The table below lists the effective hole mass, effective electron mass and minimum direct gap of 10 crystals that contain nitrogen, which I calculated with LDA in SIESTA 5.4.2. All calculations used structures that had previously been relaxed with PBEsol. The mean atomic mass follows from the formula alone and is not a result of the calculations.

```json
[
  {"crystal": "Al3Ga2As4N (I-4m2)", "hole mass (mₑ)": 0.125, "mean atomic mass (u)": 53.41, "electron mass (mₑ)": 0.05, "minimum direct gap (eV)": 0.4},
  {"crystal": "Y2ScInN4 (R3m)", "hole mass (mₑ)": 0.422, "mean atomic mass (u)": 49.20, "electron mass (mₑ)": 0.36, "minimum direct gap (eV)": 1.4},
  {"crystal": "InAlN2 (P3m1)", "hole mass (mₑ)": 0.432, "mean atomic mass (u)": 42.45, "electron mass (mₑ)": 0.16, "minimum direct gap (eV)": 1.1},
  {"crystal": "Sc2InN3 (P-3m1)", "hole mass (mₑ)": 0.399, "mean atomic mass (u)": 41.13, "electron mass (mₑ)": 0.50, "minimum direct gap (eV)": 2.0},
  {"crystal": "ScGa5N6 (R3)", "hole mass (mₑ)": 0.551, "mean atomic mass (u)": 39.80, "electron mass (mₑ)": 0.22, "minimum direct gap (eV)": 2.3},
  {"crystal": "YSc3GaN5 (Cm)", "hole mass (mₑ)": 0.509, "mean atomic mass (u)": 36.35, "electron mass (mₑ)": 0.27, "minimum direct gap (eV)": 1.1},
  {"crystal": "Al2Ga3BN6 (Cm)", "hole mass (mₑ)": 0.776, "mean atomic mass (u)": 29.83, "electron mass (mₑ)": 0.29, "minimum direct gap (eV)": 3.2},
  {"crystal": "AlN (wurtzite)", "hole mass (mₑ)": 0.651, "mean atomic mass (u)": 20.49, "electron mass (mₑ)": 0.31, "minimum direct gap (eV)": 4.4},
  {"crystal": "Si3N4 (P6_3/m)", "hole mass (mₑ)": 0.980, "mean atomic mass (u)": 20.04, "electron mass (mₑ)": 0.49, "minimum direct gap (eV)": 4.2},
  {"crystal": "Li3TlH8N4 (I-4)", "hole mass (mₑ)": 2.666, "mean atomic mass (u)": 18.08, "electron mass (mₑ)": 1.24, "minimum direct gap (eV)": 1.6}
]
```

- In this set, the minimum direct gap is largest for AlN and smallest for Al3Ga2As4N.
- There is a general tendency for the minimum direct gap to be smaller when the mean atomic mass is higher.
- The tendency does not hold for Al2Ga3BN6 and Li3TlH8N4. The mean atomic mass of Al2Ga3BN6 is higher (29.83 u, against 18.08 u for Li3TlH8N4). Its minimum direct gap is larger (3.2 eV, against 1.6 eV).
- Likewise, Sc2InN3 does not follow the trend when compared with YSc3GaN5. With a mean atomic mass of 41.13 u, Sc2InN3 exceeds the 36.35 u of YSc3GaN5, while its minimum direct gap (2.0 eV) is larger than the 1.1 eV found for YSc3GaN5.